We calculated density of states near the Fermi level, volume per atom and density for 6 crystals that contain germanium with HSE06, running the unnamed code. The values follow. Mean atomic mass needs no calculation and is derived from the formula.

| crystal | DOS within 0.2 eV of the Fermi level (states/eV per atom) | volume per atom (Å³) | density (g/cm³) | mean atomic mass (u) |
|---|---|---|---|---|
| Ni3Ge (Cu3Au type) | 0.35 | 10.987 | 9.4 | 62.18 |
| MoGe (P2_13) | 0.51 | 15.142 | 9.2 | 84.29 |
| NbGe2 (P6_222) | 0.33 | 15.968 | 8.3 | 79.39 |
| VGe (P2_13) | 0.34 | 13.964 | 7.3 | 61.79 |
| CdAu2GeTe4 (I-42m) | 0.02 | 31.598 | 7.2 | 136.17 |
| Ti2TaSi4Ge2 (C222) | 0.23 | 14.600 | 6.8 | 59.36 |

Density ranges from 6.8 g/cm³ for Ti2TaSi4Ge2 to 9.4 g/cm³ for Ni3Ge. Density of states near the Fermi level and density tend to rise together in this table. MoGe and Ni3Ge go against this tendency. The density of states near the Fermi level of MoGe is 0.51 states/eV per atom and that of Ni3Ge is 0.35 states/eV per atom, but the density of MoGe, 9.2 g/cm³, is lower than that of Ni3Ge, 9.4 g/cm³.